This table reports calculated distance to the site's neighbours and change in volume per atom for 11 point defects in crystals that contain silicon. The calculations were made with PBEsol in GPAW.

| crystal | crystal structure | defect | mean distance to neighbours (Å) | change in volume (%) |
|---|---|---|---|---|
| NbSi2 | P6_222 | 16.7% Sc | 2.71 | 1.481 |
| Si15Ge | P3m1 | Mg-doped, cell of 48 atoms | 2.57 | 1.068 |
| Si5Ge2SnC4 | P3m1 | Bi-doped, cell of 36 atoms | 2.49 | 3.999 |
| Si3Ge5 | P3m1 | 16.7% Ga | 2.47 | 1.039 |
| Si | R-3 | Ga-doped, cell of 32 atoms | 2.45 | 0.109 |
| SiSn | zinc blende | Ge-doped, cell of 32 atoms | 2.45 | -1.350 |
| Si9Sn | I-4m2 | Ga-doped, cell of 50 atoms | 2.41 | -0.832 |
| CdSiP2 | I-42d | 25% Zn | 2.40 | -2.566 |
| SiGe7 | Cm | Mn-doped, cell of 32 atoms | 2.40 | 0.168 |
| Si5Sn | P3m1 | Co-doped, cell of 24 atoms | 2.19 | -2.499 |
| SiC | Cmc2_1 | 6.25% In, +2% biaxial strain in the (11-20) plane | 2.13 | 0.983 |

Crystals with a larger distance to the site's neighbours mostly have a larger change in volume per atom as well. The tendency does not hold for Ge-doped SiSn and SiC with 6.25% In. The distance to the site's neighbours is 2.45 Å for Ge-doped SiSn and 2.13 Å for SiC with 6.25% In, so it is larger for Ge-doped SiSn, whereas the change in volume per atom of Ge-doped SiSn (-1.350 %) is smaller than that of SiC with 6.25% In (0.983 %). Bi-doped Si5Ge2SnC4 and Si3Ge5 with 16.7% Ga have nearly the same distance to the site's neighbours (2.49 Å and 2.47 Å), yet their changes in volume per atom differ clearly: 3.999 % against 1.039 %.